For 6 crystals of the NiAs type that contain selenium, the volumes per atom were calculated with r2SCAN using the unnamed plane-wave code, and the results are given in the table. The mean atomic mass listed in the table is obtained from the formula alone, not from the calculations.

| crystal | volume per atom (Å³) | mean atomic mass (u) |
|---|---|---|
| CaSe | 26.47 | 60 |
| TiSe | 17.19 | 63 |
| ZnSe | 18.97 | 72 |
| CdSe | 23.29 | 96 |
| SnSe | 27.75 | 99 |
| PbSe | 29.87 | 143 |

A broad positive relation between volume per atom and mean atomic mass is seen: the crystals with a larger volume per atom mostly show a higher mean atomic mass. One deviation is seen for CaSe compared with ZnSe: the volume per atom is larger for CaSe (26.47 Å³) than for ZnSe (18.97 Å³), whereas the mean atomic mass of CaSe (60 u) is lower than that of ZnSe (72 u). The largest volume per atom in the table is found for PbSe (29.87 Å³), and the smallest volume per atom for TiSe (17.19 Å³).